### Results for point defects in crystals that contain barium, maximum gap near the Fermi level, change in volume per atom and substitution energy

Below are maximum gap near the Fermi level, change in volume per atom and substitution energy for 9 point defects in crystals that contain barium. Every value comes from PBEsol calculations done in Quantum ESPRESSO 7.5.

\begin{tabular}{lrrrrr}
\hline
crystal & crystal structure & defect & max. gap near the Fermi level (eV) & change in volume (\%) & substitution energy (eV) \\
\hline
BaSrBrN & R3m & O-doped, cell of 28 atoms & 1.4 & -1.419 & -3.254 \\
BaCaTi2O6 & Amm2 & F-doped, cell of 30 atoms & 2.0 & -0.752 & -0.309 \\
BaH2 & Pnma & Ca-doped, cell of 24 atoms & 2.3 & -4.856 & 0.091 \\
Ba2HfTiO6 & Fm-3m & Zr-doped, cell of 40 atoms & 2.4 & 0.207 & 0.404 \\
BaZrO3 & I4/mcm & Cl-doped, cell of 30 atoms & 3.0 & 3.414 & 4.110 \\
BaSr2Hf3O9 & P4/mmm & F-doped, cell of 30 atoms & 3.8 & 0.649 & 1.484 \\
Ba2HF3 & R3m & O-doped, cell of 24 atoms & 4.0 & -0.108 & 3.962 \\
Ba4Ta2O9 & P6\_3/m & Sr-doped, cell of 30 atoms & 4.2 & -3.509 & -0.679 \\
BaLiF3 & cubic perovskite & Mg-doped, cell of 40 atoms & 6.7 & 2.048 & 2.207 \\
\hline
\end{tabular}

Looking down the substitution energy column, the values run from -3.254 eV for O-doped BaSrBrN to 4.110 eV for Cl-doped BaZrO3. Crystals with a larger change in volume per atom tend to have a higher substitution energy as well, though not in every case. Compared with Ca-doped BaH2, O-doped BaSrBrN has a larger change in volume per atom, -1.419 % against -4.856 %, and nevertheless a lower substitution energy, -3.254 eV against 0.091 eV. Defect energies are for neutral defects, with atoms exchanged with the pure elements.